Computed minimum direct gap, minimum optical phonon frequency, volume per atom and density for crystals that contain bismuth

The minimum direct gap, minimum optical phonon frequency, volume per atom and density of 8 crystals that contain bismuth are listed in the table below. All values were calculated at the PBE level with VASP.

```json
[
  {"crystal": "NaBiTeSe (R3m)", "minimum direct gap (eV)": 1.314, "min. optical phonon at Γ (cm⁻¹)": 68, "volume per atom (Å³)": 30.6, "density (g/cm³)": 6.0},
  {"crystal": "Ca4BiSbO (I4mm)", "minimum direct gap (eV)": 1.165, "min. optical phonon at Γ (cm⁻¹)": 66, "volume per atom (Å³)": 26.6, "density (g/cm³)": 4.5},
  {"crystal": "RbBiO2 (C2/c)", "minimum direct gap (eV)": 2.158, "min. optical phonon at Γ (cm⁻¹)": 55, "volume per atom (Å³)": 22.8, "density (g/cm³)": 5.9},
  {"crystal": "AgBiO2 (P6_3/mmc)", "minimum direct gap (eV)": 1.665, "min. optical phonon at Γ (cm⁻¹)": 18, "volume per atom (Å³)": 18.9, "density (g/cm³)": 7.6},
  {"crystal": "Bi2O3 (P-3m1)", "minimum direct gap (eV)": 1.605, "min. optical phonon at Γ (cm⁻¹)": -32, "volume per atom (Å³)": 15.8, "density (g/cm³)": 9.8},
  {"crystal": "KBiO2 (R-3m)", "minimum direct gap (eV)": 1.719, "min. optical phonon at Γ (cm⁻¹)": -68, "volume per atom (Å³)": 18.0, "density (g/cm³)": 6.5},
  {"crystal": "LaAl2BiO6 (P4/mmm)", "minimum direct gap (eV)": 3.129, "min. optical phonon at Γ (cm⁻¹)": -119, "volume per atom (Å³)": 11.0, "density (g/cm³)": 7.5},
  {"crystal": "CuBiO2 (P3m1)", "minimum direct gap (eV)": 0.942, "min. optical phonon at Γ (cm⁻¹)": -161, "volume per atom (Å³)": 16.7, "density (g/cm³)": 7.6}
]
```

- In most cases, the minimum optical phonon frequency is higher where the volume per atom is larger.
- A deviation is observed for KBiO2 compared with Bi2O3. Its volume per atom is larger (18.0 Å³ against 15.8 Å³), but its minimum optical phonon frequency (-68 cm⁻¹) is lower than that of Bi2O3 (-32 cm⁻¹).
- The largest volume per atom in the table is found for NaBiTeSe (30.6 Å³), and the smallest for LaAl2BiO6 (11.0 Å³).

Volumes obtained with PBE are usually slightly larger than measured ones, so that the densities are slightly too low. In the table, negative frequencies denote imaginary modes, and any such mode shows that the structure is unstable in the form considered. It should be kept in mind that such calculations give no indication of whether every one of these crystals can be synthesized. Some are known only on paper.